## Calculated ionisation energy and electron affinity across single layers that contain sulfur

Below are 12 single layers that contain sulfur. For each one the table gives the ionisation energy and electron affinity, as calculated with r2SCAN in VASP. The geometries come from an earlier relaxation with PBEsol.

```
crystal      ionisation energy (eV)  electron affinity (eV)
WSeS                          5.535                    3.68
ZrTiSnS6                      6.640                    5.61
HfPtS4                        6.259                    5.17
WS2                           5.880                    3.80
Sb4Te3S3                      4.979                    4.83
MnPS3                         5.364                    5.00
HfS2                          7.218                    5.81
Bi4Se5S                       6.146                    4.96
BiSbS3                        6.043                    5.04
Bi4Sb2Te3S6                   5.671                    4.75
Zr3Se4S2                      6.084                    5.20
Zr2Hf4Se11S                   5.856                    5.07
```

In most cases, the crystals with a higher ionisation energy also show a larger electron affinity. Counterexample: WS2, ionisation energy 5.880 eV, electron affinity 3.80 eV, against MnPS3, ionisation energy 5.364 eV, electron affinity 5.00 eV. The ionisation energy is higher for WS2, the electron affinity smaller.